Calculations with PBE in SIESTA provided the effective electron mass and minimum direct gap for the 15 crystals that contain zirconium in the following table. The crystal structures were relaxed with PBEsol before these calculations. The column of mean atomic mass derives from the chemical formula rather than from the calculations.

```json
[
  {"crystal": "Ba2ZrPbO6 (P4/mmm)", "electron mass (mₑ)": 0.2, "mean atomic mass (u)": 66.91, "minimum direct gap (eV)": 0.76},
  {"crystal": "BaSrZrPbO6 (F-43m)", "electron mass (mₑ)": 0.4, "mean atomic mass (u)": 61.94, "minimum direct gap (eV)": 2.40},
  {"crystal": "ZrHfSiGeO8 (Imm2)", "electron mass (mₑ)": 0.4, "mean atomic mass (u)": 41.54, "minimum direct gap (eV)": 1.36},
  {"crystal": "ZrSn2Pb3O9 (Cm)", "electron mass (mₑ)": 0.5, "mean atomic mass (u)": 72.95, "minimum direct gap (eV)": 3.04},
  {"crystal": "ZrHfGe2O8 (C222)", "electron mass (mₑ)": 0.6, "mean atomic mass (u)": 45.25, "minimum direct gap (eV)": 2.95},
  {"crystal": "Sr2ZrTiO6 (P4/mmm)", "electron mass (mₑ)": 0.6, "mean atomic mass (u)": 41.03, "minimum direct gap (eV)": 2.14},
  {"crystal": "ZrHfO4 (Pmmn)", "electron mass (mₑ)": 0.9, "mean atomic mass (u)": 55.62, "minimum direct gap (eV)": 4.16},
  {"crystal": "Zr2SiN4 (Pm)", "electron mass (mₑ)": 0.9, "mean atomic mass (u)": 38.08, "minimum direct gap (eV)": 2.05},
  {"crystal": "Y2ZrPbO6 (R32)", "electron mass (mₑ)": 0.9, "mean atomic mass (u)": 57.22, "minimum direct gap (eV)": 1.93},
  {"crystal": "ZrSi5N8 (I-4)", "electron mass (mₑ)": 1.0, "mean atomic mass (u)": 24.55, "minimum direct gap (eV)": 3.36},
  {"crystal": "SrLa2ZrO6 (P2_1/c)", "electron mass (mₑ)": 1.0, "mean atomic mass (u)": 55.27, "minimum direct gap (eV)": 2.77},
  {"crystal": "Zr3Si3N8 (R3)", "electron mass (mₑ)": 1.1, "mean atomic mass (u)": 33.57, "minimum direct gap (eV)": 2.45},
  {"crystal": "ZrPtGe (half-Heusler)", "electron mass (mₑ)": 1.1, "mean atomic mass (u)": 119.64, "minimum direct gap (eV)": 1.90},
  {"crystal": "ZrSe2 (Pca2_1)", "electron mass (mₑ)": 1.2, "mean atomic mass (u)": 83.06, "minimum direct gap (eV)": 0.78},
  {"crystal": "La2ZrPbO6 (R32)", "electron mass (mₑ)": 1.8, "mean atomic mass (u)": 67.22, "minimum direct gap (eV)": 1.77}
]
```

At 1.8 mₑ, the effective electron mass of La2ZrPbO6 is the largest in the table, while Ba2ZrPbO6 has the smallest, 0.2 mₑ. In this set of crystals, the mean atomic mass does not follow the effective electron mass in any clear way. These results say nothing about whether each crystal can be made. Several exist only on paper.